Table of maximum atomic spin moment and gap between filled and empty levels for point defects in crystals that contain nitrogen

In GPAW 26.7.0, we ran PBE calculations on 8 point defects in crystals that contain nitrogen. The table holds the resulting maximum atomic spin moment and gap between filled and empty levels. For the structure relaxation, PBEsol was used, which is not the method behind the values shown here.

```
crystal    crystal structure                                      defect  max. spin moment of an atom (μB)  gap between filled and empty levels (eV)
AlIn2N3                 P3m1                  Hg-doped, cell of 24 atoms                              0.08                                      0.00
SiGeN2O                   Cm                  Ga-doped, cell of 30 atoms                              0.08                                      0.00
YAl3N4                    Cm                                     6.25% C                              0.21                                      0.31
GaAlN2                    Cm  Ga vacancy (site 2 of 3), cell of 35 atoms                              0.22                                      0.27
GaN                 wurtzite            N interstitial, cell of 37 atoms                              0.21                                      0.00
Al3GaB2N6                 Cm   B vacancy (site 2 of 2), cell of 35 atoms                              0.17                                      0.00
Zr3Ge3N8                  R3                Ge vacancy, cell of 27 atoms                              0.18                                      0.14
Si5GeN8                  I-4            N interstitial, cell of 29 atoms                              0.18                                      0.24
```

As a tendency, a crystal with a larger maximum atomic spin moment also has a larger gap between filled and empty levels. One exception is the N interstitial in GaN, whose maximum atomic spin moment of 0.21 μB is larger than the 0.18 μB of the Ge vacancy in Zr3Ge3N8, whilst its gap between filled and empty levels, 0.00 eV, is smaller than 0.14 eV.